# Survey of net spin moments per atom across crystals that contain nickel

The table below lists the net spin moments per atom of 19 crystals that contain nickel, calculated with r2SCAN in VASP. Structural relaxation was carried out beforehand with a different method, PBEsol. The mean atomic mass requires no calculation of the kind reported here, since it is fixed by the chemical formula.

| crystal | net moment per atom (μB) | mean atomic mass (u) |
|---|---|---|
| NiAgO2 (P6_3/mmc) | 0.2 | 49.64 |
| Fe3Ni4Pt (Pmmm) | 1.5 | 74.67 |
| CoNiPtRu (Pmmm) | 1.3 | 103.44 |
| CaCoNiAs2 (I-4m2) | 0.3 | 61.51 |
| CaNi5 (P6/mmm) | 0.4 | 55.59 |
| CoNi2Cu3 (P3m1) | 0.5 | 61.16 |
| FeNi (P4/nmm) | 1.7 | 57.27 |
| Mn2GaNiN (P4/mmm) | 1.1 | 50.46 |
| Co2NiCu (R3m) | 1.0 | 60.03 |
| FeNiB (Ima2) | 0.9 | 41.78 |
| FeNiSbI (P3m1) | 0.5 | 90.80 |
| Fe4Ni (Fmmm) | 2.2 | 56.41 |
| Fe2Co3Ni2Pt (Pmmm) | 1.6 | 75.12 |
| YFeNi4 (P-6m2) | 0.7 | 63.25 |
| FeNi5Pt2 (P4/mmm) | 1.0 | 92.43 |
| MnZn4Ni3 (P4/mmm) | 0.4 | 61.57 |
| Fe2Ni5Pd (Pmmm) | 1.3 | 63.95 |
| MnFeNi9Pt (Amm2) | 1.1 | 69.51 |
| CoNi (Fd-3m) | 1.3 | 58.81 |

Taken across the table, net spin moment per atom and mean atomic mass vary without any evident pattern between them. Fe4Ni shows the largest net spin moment per atom in the set, 2.2 μB, while the smallest net spin moment per atom, 0.2 μB, is found for NiAgO2.